### Crystals that contain mercury: calculated band gap, maximum zone-centre phonon frequency without LO shift and minimum optical phonon frequency

Calculated values of band gap, maximum zone-centre phonon frequency without LO shift and minimum optical phonon frequency are reported here for 6 crystals that contain mercury. They were obtained with GPAW at the r2SCAN level.

```
crystal             band gap (eV)  max. phonon at Γ, no LO shift (cm⁻¹)  min. optical phonon at Γ (cm⁻¹)
HgPt3 (Cu3Au type)           0.00                                168.60                            96.74
Hg2Pt (P4/mmm)               0.00                                160.16                            53.14
ZnHgSe2 (R3m)                0.28                                209.67                            30.04
Zn2HgTe2Se (I-4m2)           0.68                                188.13                            28.12
MgCdHgSe3 (P3m1)             0.72                                287.62                            21.43
HgTe (wurtzite)              0.00                                134.35                            20.84
```

Crystals with a larger band gap generally also have a higher maximum zone-centre phonon frequency without LO shift, although the trend is not without exceptions. Zn2HgTe2Se and ZnHgSe2 provide a counterexample. The band gap of Zn2HgTe2Se is larger (0.68 eV against 0.28 eV), but the maximum zone-centre phonon frequency without LO shift of Zn2HgTe2Se is lower (188.13 cm⁻¹ against 209.67 cm⁻¹).